# Minimum direct gaps across crystals of space group R3m

This table holds calculated values of minimum direct gaps for 13 crystals of space group R3m. The calculations used LDA and were run in CP2K. All crystals entered the calculations in structures previously relaxed with r2SCAN. The mean atomic mass is not a result of the calculations. It follows directly from the formula.

```
crystal	mean atomic mass (u)	minimum direct gap (eV)
Al2B3N5	15.6	3.79
ScB4N5	15.8	2.03
Al3B4N7	15.9	4.03
Al2B3P5	24.1	1.25
Si7SnC8	25.7	2.37
GaAlN2	31.2	2.75
Ga5B2N7	33.4	2.49
Al2B3As5	46.1	0.59
YSc2In2N5	47.8	0.99
MgCdS2	50.2	1.57
Al4Sb3P	63.0	0.22
Cd5SeS4	76.9	0.44
Zn5Te2Se3	81.9	0.36
```

At the top of the minimum direct gap range stands Al3B4N7 with 4.03 eV. At the bottom stands Al4Sb3P with 0.22 eV. As the minimum direct gap grows, the mean atomic mass tends to fall, though not in every case. GaAlN2 and ScB4N5 go against this tendency. GaAlN2 has the larger minimum direct gap (2.75 eV against 2.03 eV), yet its mean atomic mass, 31.2 u, is higher than that of ScB4N5, 15.8 u. The series Al2B3N5 3.79 eV, Al2B3P5 1.25 eV, Al2B3As5 0.59 eV replaces one element by the next heavier one in its group. The minimum direct gap drops each time.